The 12 crystals of three elements in the table below are compared by their band gaps, which were computed with GPAW at the PBE+D3 level. The crystal structures used here had already been relaxed with PBEsol before these calculations were carried out. The mean atomic mass is included for comparison, and it is obtained from the chemical formula rather than from the calculations.

```
crystal   structure  band gap (eV)  mean atomic mass (u)
Zn3SbP         Pmm2          0.000                 69.77
Cu2PSe         R-3m          0.000                 59.26
Ga3As2P        Imm2          0.977                 65.00
Al5GaAs6       P31m          1.373                 54.51
MgCd2Se3       Immm          0.000                 81.01
ZnCdF4         Cmmm          2.983                 42.30
CdSiO3         C2/m          0.530                 37.70
MgCdS2         P3m1          2.020                 50.21
Cd4Sn3Pb      I-42m          0.000                126.62
Sr4Sb2O      I4/mmm          0.967                 87.14
MgGa2O4      spinel          3.450                 32.54
GaInSb2         R3m          0.000                107.02
```

- If the table is split into the 3 crystals that contain magnesium and the others, the mean band gap is 1.823 eV for the first group and 0.759 eV for the second.
- The mean atomic mass and the band gap appear to be inversely linked, since a higher mean atomic mass generally comes with a smaller band gap in this set.
- When Sr4Sb2O and Cu2PSe are compared, the tendency is reversed: Sr4Sb2O has the higher mean atomic mass, 87.14 u against 59.26 u, yet its band gap is larger, 0.967 eV against 0.000 eV.
- This is not the only exception, as the values for Al5GaAs6 and CdSiO3 show too: at 54.51 u, the mean atomic mass of Al5GaAs6 is higher than the 37.70 u of CdSiO3, but the band gap of Al5GaAs6, 1.373 eV, is larger than the 0.530 eV of CdSiO3.

In general, PBE+D3 underestimates band gaps relative to measured values.